# Calculated band gap and volume per atom of crystals that contain lutetium

The table lists the band gap and volume per atom of 12 crystals that contain lutetium, as calculated with r2SCAN in VASP 6.6.1.

| crystal | band gap (eV) | volume per atom (Å³) |
|---|---|---|
| LaLuAl2O6 (R32) | 5.395 | 10.44 |
| Lu4Ti3O12 (R-3) | 3.126 | 11.13 |
| CsLuSe2 (R-3m) | 2.169 | 31.37 |
| LaLuScAlO6 (R3) | 4.419 | 12.73 |
| LuYO3 (cubic perovskite) | 1.200 | 14.63 |
| Lu2Y2S3O3 (C2) | 3.399 | 19.95 |
| Li2LuMg (Heusler) | 0.000 | 21.85 |
| LuScTi2O7 (C2/m) | 4.155 | 13.70 |
| Lu2CdPd2 (P4/mbm) | 0.000 | 20.91 |
| Lu2Y2S5O (C2) | 2.727 | 22.40 |
| LuZnCuAs2 (P3m1) | 0.262 | 18.91 |
| Lu2MgAl (Heusler) | 0.000 | 22.98 |

The table shows a tendency for the band gap to be smaller in crystals whose volume per atom is larger. An exception is found in CsLuSe2 and Lu2CdPd2: although the volume per atom of CsLuSe2 is larger (31.37 Å³ against 20.91 Å³), its band gap is larger than that of Lu2CdPd2 (2.169 eV against 0.000 eV). The largest volume per atom in the table belongs to CsLuSe2, at 31.37 Å³, and the smallest to LaLuAl2O6, at 10.44 Å³.